### Computed isotopically pure lattice thermal conductivity at 300 K, heat capacity at 300 K, linear thermal expansion coefficient at 300 K and Grüneisen parameter for crystals of space group P3m1

The following table gives calculated values of isotopically pure lattice thermal conductivity at 300 K, heat capacity at 300 K, linear thermal expansion coefficient at 300 K and Grüneisen parameter for 8 crystals of space group P3m1. The calculations were carried out in VASP at the PBEsol level.

```
crystal     lattice thermal conductivity at 300 K, single isotopes (W/(m K))  isobaric heat capacity at 300 K (J/(K·mol of atoms))  linear thermal expansion at 300 K (×10⁻⁶/K)  Grüneisen parameter at 300 K
Al2SbP                                                                  25.3                                                 21.96                                         3.17                          0.42
Al2SbAs                                                                 29.0                                                 22.54                                         3.56                          0.45
GaIn2P3                                                                 34.2                                                 22.46                                         4.50                          0.60
MgZnSeS                                                                 11.3                                                 22.89                                         5.97                          0.63
MgZn2TeSe2                                                               6.7                                                 23.68                                         6.42                          0.67
Ga2InN3                                                                 76.8                                                 18.61                                         4.10                          0.83
LuCuS2                                                                   7.0                                                 23.36                                        11.93                          1.57
YScAlN3                                                                  8.2                                                 19.50                                         8.98                          1.93
```

As a rule, though not without exceptions, the crystals with a larger linear thermal expansion coefficient at 300 K are those with a lower isotopically pure lattice thermal conductivity at 300 K. Not all crystals follow the trend, as GaIn2P3 and Al2SbP show. The linear thermal expansion coefficient at 300 K is larger for GaIn2P3 (4.50 ×10⁻⁶/K versus 3.17 ×10⁻⁶/K), but the isotopically pure lattice thermal conductivity at 300 K of GaIn2P3, 34.2 W/(m K), is higher than that of Al2SbP, 25.3 W/(m K). Of all the crystals listed, Ga2InN3 shows the highest isotopically pure lattice thermal conductivity at 300 K (76.8 W/(m K)) and MgZn2TeSe2 the lowest (6.7 W/(m K)).